### Overview of Young's modulus, transverse speed of sound, density and formation energy in crystals of space group Pmm2 that contain molybdenum

Values of Young's modulus, transverse speed of sound, density and formation energy were calculated for 10 crystals of space group Pmm2 that contain molybdenum using PET-OMAD-S in UPET and are tabulated here.

| crystal | Young's modulus (GPa) | transverse speed of sound (km/s) | density (g/cm³) | formation energy (eV/atom) |
|---|---|---|---|---|
| WMoSiC | 224.82 | 2.82 | 10.45 | -0.0742 |
| Nb2WMoAs4 | 235.59 | 3.09 | 9.67 | -0.4277 |
| Ti2WMoCN | 236.53 | 3.15 | 9.12 | -0.7100 |
| AgPtMo2 | 262.98 | 2.72 | 13.49 | 0.1107 |
| TaWMo2N4 | 384.44 | 3.42 | 12.55 | -0.7031 |
| Ti2TaMoSi4 | 161.22 | 2.96 | 6.87 | -0.4642 |
| Al8CuRuMo2 | 141.37 | 3.49 | 4.52 | -0.1098 |
| TiCu6Mo | 174.87 | 2.75 | 8.78 | 0.0885 |
| Ta2WMoP4 | 290.92 | 3.26 | 10.77 | -0.8095 |
| Ti2WMoSi4 | 172.15 | 3.01 | 7.08 | -0.4217 |

Ranked by density, the crystals largely follow the same ranking in Young's modulus, but the match is not exact. One exception is WMoSiC compared with Ti2WMoCN. Its density of 10.45 g/cm³ exceeds the 9.12 g/cm³ of Ti2WMoCN, while its Young's modulus of 224.82 GPa is lower than the 236.53 GPa of Ti2WMoCN. Of the crystals in the table, TaWMo2N4 has the highest Young's modulus, at 384.44 GPa, and Al8CuRuMo2 has the lowest Young's modulus, at 141.37 GPa.